The following table contains minimum optical phonon frequency, maximum zone-centre phonon frequency without LO shift and bulk modulus for 9 crystals of space group Cmmm that contain oxygen. The values were calculated with UPET at the PET-OMat-S level. The column of mean atomic masses is taken from the formulas and does not stem from the calculations.

```
crystal    min. optical phonon at Γ (cm⁻¹)  max. phonon at Γ, no LO shift (cm⁻¹)  bulk modulus (GPa)  mean atomic mass (u)
MnSiO4                               131.6                                811.66                 237                 24.50
InMoO4                               100.8                                736.30                 176                 45.79
MnGeO4                                90.2                                757.48                 201                 31.93
HfV3O8                                82.1                                777.87                 221                 38.28
MnSnO4                                77.1                                710.55                 174                 39.61
TaV3O8                                66.9                                813.73                 221                 38.48
Ta2VO6                                38.1                                809.50                 183                 56.54
Re3MoO12                              32.2                                880.84                 226                 52.91
TaV4CrO12                            -25.1                                829.45                 217                 34.93
```

The highest bulk modulus in the table is found for MnSiO4 (237 GPa), the lowest for MnSnO4 (174 GPa). The bulk modulus is mostly higher where the maximum zone-centre phonon frequency without LO shift is higher. This tendency is not followed by TaV4CrO12 and MnSiO4. Although TaV4CrO12 has the higher maximum zone-centre phonon frequency without LO shift (829.45 cm⁻¹ against 811.66 cm⁻¹), its bulk modulus is lower (217 GPa against 237 GPa). The series MnSiO4 237 GPa, MnGeO4 201 GPa, MnSnO4 174 GPa differs only in one element, taken successively further down its group. The bulk modulus decreases at every step. A negative entry in the phonon table stands for an imaginary frequency. The presence of an imaginary frequency shows that the structure is not stable in this form.